The table below lists ionisation energy, mean nearest-neighbour distance and minimum direct gap for 7 films with (100) faces. All values were calculated at the PBE level with SIESTA 5.4.2.

| crystal | crystal structure | film | ionisation energy (eV) | mean nearest-neighbour distance (Å) | minimum direct gap (eV) |
|---|---|---|---|---|---|
| In3Sb2As(100) | I-4m2 | 4.6 Å | 4.73 | 2.758 | 0.964 |
| Ga2Te5(100) | I4/m | 7.9 Å | 5.13 | 2.694 | 1.173 |
| Al2GaAs3(100) | I-4m2 | 4.0 Å | 5.36 | 2.437 | 1.900 |
| KClO3(100) | Pnma | 20.7 Å | 6.44 | 1.803 | 5.061 |
| HfO2(100) | Pca2_1 | 10.5 Å | 6.86 | 2.015 | 4.058 |
| ZrO2(100) | P4_2/mnm | 9.7 Å | 7.24 | 2.023 | 3.798 |
| GeO2(100) | P4_12_12 | 10.0 Å | 8.14 | 1.794 | 2.756 |

There is a tendency for the mean nearest-neighbour distance to be smaller in crystals whose ionisation energy is higher, with some exceptions. ZrO2(100) and KClO3(100) do not follow this tendency. ZrO2(100) has the higher ionisation energy (7.24 eV against 6.44 eV), but its mean nearest-neighbour distance (2.023 Å) is larger than that of KClO3(100) (1.803 Å). Of the crystals listed, In3Sb2As(100) has the largest mean nearest-neighbour distance, at 2.758 Å, and GeO2(100) the smallest, at 1.794 Å.